## Work function and density of states near the Fermi level of films with (010) faces that contain silicon

Here I have collected work function and density of states near the Fermi level for 18 films with (010) faces that contain silicon. All values were calculated with PBEsol, using SIESTA. Before these calculations, all structures were relaxed with PBE.

| crystal | crystal structure | film | work function (eV) | DOS within 0.2 eV of the Fermi level (states/eV per atom) |
|---|---|---|---|---|
| Si6GeC(010) | Cm | 7.4 Å | 4.8 | 0.20 |
| RhSi(010) | P2_1/c | 6.9 Å | 4.6 | 0.32 |
| W3Si5Ge(010) | Fmm2 | 20.7 Å | 4.3 | 0.37 |
| Ni2Pt2SiGe3(010) | – | 11 Å, Si at the surface | 4.8 | 0.41 |
| Si2GeSnC2(010) | Cm | 5.2 Å | 4.9 | 0.41 |
| WMoSi4(010) | Cmmm | 11.8 Å | 4.4 | 0.41 |
| PdPtSi2(010) | P2_1/m | 5.4 Å | 4.7 | 0.43 |
| NiPtSiGe(010) | Pmc2_1 | 12.0 Å | 4.6 | 0.49 |
| Pt4SiGe(010) | C2/m | 4.0 Å | 5.2 | 0.51 |
| TiVSi4(010) | Amm2 | 7.0 Å | 4.3 | 0.53 |
| Ni2SiGe(010) | Pmc2_1 | 11.5 Å | 4.2 | 0.53 |
| W2MoSi3Ge3(010) | Cm | 4.6 Å | 4.5 | 0.59 |
| TiNbSi4(010) | Amm2 | 5.3 Å | 4.4 | 0.64 |
| TiSi(010) | Cmmm | 16.8 Å | 3.4 | 0.66 |
| HfTiSi4(010) | Amm2 | 5.4 Å | 4.3 | 0.79 |
| ZrTiSi4(010) | Amm2 | 5.4 Å | 4.2 | 0.80 |
| TiTaSiGe(010) | Cm | 5.3 Å | 4.2 | 0.82 |
| ZrTiSi2(010) | Pmc2_1 | 5.2 Å | 3.7 | 1.20 |

- The highest density of states near the Fermi level in the table belongs to ZrTiSi2(010) (1.20 states/eV per atom), the lowest to Si6GeC(010) (0.20 states/eV per atom).
- On the whole, the work function falls as the density of states near the Fermi level rises: where the density of states near the Fermi level is higher, the work function is mostly smaller.
- Pt4SiGe(010) and W3Si5Ge(010) go against this tendency. Pt4SiGe(010) has the higher density of states near the Fermi level (0.51 states/eV per atom against 0.37 states/eV per atom), yet its work function is larger (5.2 eV against 4.3 eV).
- The mean density of states near the Fermi level is 0.78 states/eV per atom for the 7 crystals that contain titanium and 0.42 states/eV per atom for the rest.